Computed mean nearest-neighbour distance and elastic constant C13 for a set of crystals that contain phosphorus

For 9 crystals that contain phosphorus, the mean nearest-neighbour distance and elastic constant C13 were determined by calculation. The method was MACE-MPA-0 and the code was MACE 0.3.16.

```
crystal     structure  mean nearest-neighbour distance (Å)  C13 (GPa)
ScRh6AsP3         P-6                                 2.38        145
AlGa2SbP4       P-4m2                                 2.42         54
MgCdSi2P4         I-4                                 2.35         67
CsTi2P2        I4/mmm                                 2.73         17
Al3P2N           P3m1                                 2.15         67
Mg4PbAs2P2     P4/mmm                                 2.62         31
Li2AuP       P6_3/mmc                                 2.53         17
Mn3Co3AsP2      P-62m                                 2.30         98
Ca3BiAs2P       P-6m2                                 2.80         12
```

Ca3BiAs2P shows the largest mean nearest-neighbour distance of the set (2.80 Å). At the other end lies Al3P2N, with 2.15 Å. On the whole, the data show an inverse tendency, with a smaller mean nearest-neighbour distance mostly found alongside a higher elastic constant C13. ScRh6AsP3 and Al3P2N run counter to this tendency. The elastic constant C13 of ScRh6AsP3 (145 GPa) exceeds that of Al3P2N (67 GPa), whereas the mean nearest-neighbour distance of ScRh6AsP3 (2.38 Å) is larger than that of Al3P2N (2.15 Å). Calculations of this sort leave open whether every crystal here can be made, and some remain purely theoretical.